## Computed band gaps of selected crystals of space group C2/m

The table lists the band gaps of 6 crystals of space group C2/m, as calculated at the PBE level with PySCF. The geometries used were obtained from a preceding relaxation with PBE+D3(BJ). The mean atomic mass is not a result of the calculations but follows directly from the chemical formula.

\begin{tabular}{lrr}
\hline
crystal & band gap (eV) & mean atomic mass (u) \\
\hline
S & 0.00 & 32.06 \\
NbSe2Br2 & 0.56 & 82.13 \\
NbBiCl8 & 0.54 & 58.55 \\
NbS2Br2 & 1.37 & 63.37 \\
NbBiBr8 & 0.41 & 94.11 \\
NbBiI8 & 0.21 & 131.71 \\
\hline
\end{tabular}

- Among the crystals listed, the band gap is largest for NbS2Br2, at 1.37 eV, and smallest for S, at 0.00 eV.
- From the values obtained, no clear connection between the mean atomic mass and the band gap is found.
- In the series NbBiCl8 0.54 eV, NbBiBr8 0.41 eV, NbBiI8 0.21 eV, where a single element is replaced by the next element down its group, the band gap falls at each step.
- The 3 crystals that contain bromine have a mean band gap of 0.78 eV, while the mean for the others is 0.25 eV.

The band gaps from PBE are in most cases smaller than those found by measurement.